Table of crystals of space group Cm: shear modulus, minimum optical phonon frequency, Debye temperature and Poisson's ratio

Calculated shear modulus, minimum optical phonon frequency, Debye temperature and Poisson's ratio are given for 6 crystals of space group Cm. The calculations were done with PET-OMat-S in UPET 0.3.1.

<table>
<tr><th>crystal</th><th>shear modulus (GPa)</th><th>min. optical phonon at Γ (cm⁻¹)</th><th>elastic Debye temperature (K)</th><th>Poisson's ratio</th></tr>
<tr><td>Si5Ge8Sn3</td><td>39.6</td><td>44.81</td><td>334.41</td><td>0.225</td></tr>
<tr><td>Co4NiCu5</td><td>60.7</td><td>80.76</td><td>387.15</td><td>0.338</td></tr>
<tr><td>Zr2TaCo3</td><td>28.1</td><td>42.60</td><td>231.99</td><td>0.411</td></tr>
<tr><td>CrAlB3</td><td>142.3</td><td>248.30</td><td>934.32</td><td>0.226</td></tr>
<tr><td>In2B3Sb3As2</td><td>22.3</td><td>44.88</td><td>230.33</td><td>0.311</td></tr>
<tr><td>ScAlIn2N4</td><td>60.6</td><td>93.78</td><td>468.29</td><td>0.307</td></tr>
</table>

Of all entries, the shear modulus of CrAlB3 is highest (142.3 GPa). That of In2B3Sb3As2 is lowest (22.3 GPa). Crystals with a higher Debye temperature mostly have a higher shear modulus as well. This is a tendency, not a strict rule. One exception is ScAlIn2N4 compared with Co4NiCu5: ScAlIn2N4 has the higher Debye temperature of the two (468.29 K against 387.15 K), yet its shear modulus is lower (60.6 GPa against 60.7 GPa).